Listed below are the mean nearest-neighbour distance and lattice parameter b of 9 crystals of space group Pmmn that contain nitrogen. None of the values is taken from experiment: each was calculated with PBEsol, with the unnamed code used for the runs.

| crystal | mean nearest-neighbour distance (Å) | b (Å) |
|---|---|---|
| Zr2CN | 2.290 | 4.6035 |
| YScN2 | 2.283 | 4.6950 |
| Hf2CN | 2.259 | 4.5453 |
| ScZrN2 | 2.244 | 4.5096 |
| ScInN2 | 2.237 | 4.5684 |
| Nb2CN | 2.183 | 4.3975 |
| ScGaN2 | 2.129 | 4.4312 |
| Ti2CN | 2.113 | 4.2447 |
| ScAlN2 | 2.074 | 4.3557 |

If the crystals are compared pairwise, the one with the larger mean nearest-neighbour distance mostly also has the larger lattice parameter b. Exceptions do occur. For Zr2CN, a mean nearest-neighbour distance of 2.290 Å is found together with a lattice parameter b of 4.6035 Å, and for YScN2, a mean nearest-neighbour distance of 2.283 Å together with a lattice parameter b of 4.6950 Å. Thus Zr2CN has the larger mean nearest-neighbour distance, but its lattice parameter b is smaller. The series ScAlN2 2.074 Å, ScGaN2 2.129 Å, ScInN2 2.237 Å may be considered. A single element is replaced by the next one down its group each time, and the mean nearest-neighbour distance is found to increase at every step.